### Calculated distance to the site's neighbours, gap between filled and empty levels and change in volume per atom for a set of point defects in crystals that contain oxygen

Using r2SCAN+rVV10 within the unnamed code, we calculated the distance to the site's neighbours, gap between filled and empty levels and change in volume per atom of 6 point defects in crystals that contain oxygen. The results are collected in the table.

```
crystal,crystal structure,defect,mean distance to neighbours (Å),gap between filled and empty levels (eV),change in volume (%)
Mg2ZnSn5O8,Pmm2,"Li-doped, cell of 32 atoms",2.0102,0.00,-2.0
CaCdC2O6,R-3,"Lu-doped, cell of 40 atoms",2.2253,0.00,1.1
MgZn2O3,P3m1,"Ga-doped, cell of 48 atoms",1.8790,0.00,0.6
Sn3O4,P2_1/c,"Ga-doped, cell of 28 atoms",1.8951,0.73,-1.7
Mg3Sn5O8,P4mm,"Ge-doped, cell of 32 atoms",2.0891,1.28,-0.7
TiO2,P4_2/mnm,"Pt-doped, cell of 24 atoms",1.9975,1.34,0.8
```

Within this table, no clear relation between the gap between filled and empty levels and the change in volume per atom is apparent.